The table lists densities of states near the Fermi level for 12 crystals that contain gold, calculated with PBE in FLEUR MaX-R8.1. Structural relaxation used a different method, PBEsol. The mean atomic mass is not a calculated result. It follows from the formula.

| crystal | structure | DOS within 0.2 eV of the Fermi level (states/eV per atom) | mean atomic mass (u) |
|---|---|---|---|
| AuPt3 | C2/c | 1.229 | 195.6 |
| Au3Pd2Ir | C2/m | 0.926 | 166.0 |
| LuAuSn | half-Heusler | 0.069 | 163.5 |
| AuPd | WC type | 0.595 | 151.7 |
| InCuAu2 | Pmmm | 0.292 | 143.1 |
| In2Ag2Au3Sb3 | C2/m | 0.370 | 140.2 |
| NiAu2PdSn4 | P-3m1 | 0.411 | 129.2 |
| BeAuSb | P6_3mc | 0.133 | 109.2 |
| Ga3Au | Amm2 | 0.356 | 101.5 |
| Ti2AuPd | Pmm2 | 1.124 | 99.8 |
| TiCu2Au | P4/mmm | 0.786 | 93.0 |
| Li2AuSb | F-43m | 0.079 | 83.2 |

The mean atomic mass does not follow the density of states near the Fermi level in any clear way. For the 3 crystals that contain antimony, the mean density of states near the Fermi level comes to 0.194 states/eV per atom. The remaining crystals give 0.643 states/eV per atom. The highest density of states near the Fermi level belongs to AuPt3 (1.229 states/eV per atom), the lowest to LuAuSn (0.069 states/eV per atom).